### Calculated surface energy and mean nearest-neighbour distance of films with (10-11) faces

For 12 films with (10-11) faces we calculated the surface energy and mean nearest-neighbour distance with PBE, using VASP. The results are collected in the table below.

| crystal | crystal structure | film | surface energy (J/m²) | mean nearest-neighbour distance (Å) |
|---|---|---|---|---|
| In2Sb3(10-11) | P-3m1 | 10.7 Å | 0.251 | 2.9915 |
| Bi(10-11) | R-3m | 11.3 Å | 0.272 | 3.1239 |
| Sb(10-11) | R-3m | 18.0 Å | 0.324 | 2.9606 |
| NaIn2(10-11) | P6/mmm | 8.3 Å | 0.327 | 3.1374 |
| Al2S3(10-11) | R-3c | 5.0 Å | 0.385 | 2.2456 |
| Te(10-11) | P3_121 | 14.8 Å | 0.463 | 2.8044 |
| Ga2O3(10-11) | R-3c | 6.3 Å | 0.625 | 1.8938 |
| NaSbO3(10-11) | R-3 | 4.5 Å | 0.776 | 2.0053 |
| Hf2P2S(10-11) | P-3m1 | 6.2 Å | 0.869 | 2.4572 |
| ZnSnO3(10-11) | R-3 | 8.8 Å | 1.453 | 2.0096 |
| Al4C3(10-11) | R-3m | 8.7 Å | 1.457 | 1.9570 |
| Al2O3(10-11) | R-3c | 7.9 Å | 1.974 | 1.7825 |

The mean nearest-neighbour distance broadly decreases as the surface energy increases across the table. This tendency is not without exceptions. ZnSnO3(10-11) has a higher surface energy than Ga2O3(10-11) (1.453 J/m² against 0.625 J/m²), yet its mean nearest-neighbour distance is larger (2.0096 Å against 1.8938 Å). Another departure from the tendency concerns NaIn2(10-11) and In2Sb3(10-11), with surface energy values of 0.327 J/m² and 0.251 J/m² and mean nearest-neighbour distance values of 3.1374 Å and 2.9915 Å, respectively, so that the higher surface energy is here accompanied by the larger mean nearest-neighbour distance. The highest surface energy in the table is that of Al2O3(10-11) (1.974 J/m²), and the lowest is that of In2Sb3(10-11) (0.251 J/m²). The mean surface energy is 1.272 J/m² for the 3 crystals that contain aluminium and 0.596 J/m² for those that do not.